Crystals of space group Pmm2, calculated formation energy and minimum direct gap

For 15 crystals of space group Pmm2, the formation energy and minimum direct gap were calculated with PBEsol in GPAW and are given in the table. Mean atomic mass comes from the formula alone, not from the calculations.

```
crystal,formation energy (eV/atom),minimum direct gap (eV),mean atomic mass (u)
Nb2CuBiO6,-1.8411,0.394,55.4
BaTi2PbO6,-2.7721,2.112,53.6
SrCaZr2O6,-3.3099,3.612,40.6
ZrHf3S8,-1.3864,0.666,73.6
ZnGeCS,0.1167,0.798,45.5
KLaHf2O6,-3.3024,3.682,63.1
YAgSO,-1.6755,1.053,61.2
Cd4TeSe3,-0.5105,0.343,101.8
Pb2SbPO6,-1.3743,0.849,66.3
SrZr2SnO6,-2.9374,2.996,48.5
Mg2HfTiO6,-2.8099,2.923,37.1
Ba2TiSnO6,-2.7422,2.579,53.7
Ba2HfTiO6,-3.2873,2.673,59.7
ZnBeCd2Se4,-0.6094,1.098,76.9
W3MoO12,-2.1282,0.304,52.5
```

Formation energy and minimum direct gap tend to move in opposite directions in this table. An exception: ZnBeCd2Se4, with formation energy -0.6094 eV/atom, has a minimum direct gap of 1.098 eV, while W3MoO12, with formation energy -2.1282 eV/atom, has 0.304 eV. So ZnBeCd2Se4 has the higher formation energy, but its minimum direct gap is larger. For the 11 crystals that contain oxygen, the mean formation energy is -2.5618 eV/atom, against -0.5974 eV/atom for the others. Of all entries, ZnGeCS has the highest formation energy, at 0.1167 eV/atom, and SrCaZr2O6 the lowest, at -3.3099 eV/atom.